Crystals that contain oxygen: band gap on the k-point mesh and net spin moment per atom

Using PBE+U as implemented in VASP, the band gap on the k-point mesh and net spin moment per atom were computed for 9 crystals that contain oxygen. The table summarizes these values. Gaps under 0.1 eV are given as zero.

<table>
<tr><th>crystal</th><th>gap on the k-point mesh (eV)</th><th>net moment per atom (μB)</th></tr>
<tr><td>K2Fe2O3F2 (C2/m)</td><td>3.13</td><td>0.000</td></tr>
<tr><td>VZnInO4 (P222_1)</td><td>1.24</td><td>0.143</td></tr>
<tr><td>Rb2V2O3F2 (C2/m)</td><td>1.70</td><td>0.000</td></tr>
<tr><td>Cs4K2Mn2O7 (P2_1/c)</td><td>0.00</td><td>0.400</td></tr>
<tr><td>Rb4VO4 (P-1)</td><td>0.69</td><td>0.111</td></tr>
<tr><td>MnCrO3F2 (Cmcm)</td><td>0.31</td><td>0.714</td></tr>
<tr><td>Sr2Mn3CuO6 (Fmmm)</td><td>0.24</td><td>0.833</td></tr>
<tr><td>NaVO3 (C2/c)</td><td>3.26</td><td>0.000</td></tr>
<tr><td>Mg3Mn9O16 (C2)</td><td>1.41</td><td>0.179</td></tr>
</table>

If the table is divided into the 4 crystals that contain manganese and the others, the mean net spin moment per atom of the two groups is 0.531 μB and 0.051 μB respectively. A larger net spin moment per atom usually goes together with a smaller band gap on the k-point mesh in this table. A case that does not fit is that of Mg3Mn9O16 and Rb4VO4. The net spin moment per atom is 0.179 μB for Mg3Mn9O16 and 0.111 μB for Rb4VO4, and the band gap on the k-point mesh is 1.41 eV and 0.69 eV, so the crystal with the larger net spin moment per atom here has the larger band gap on the k-point mesh.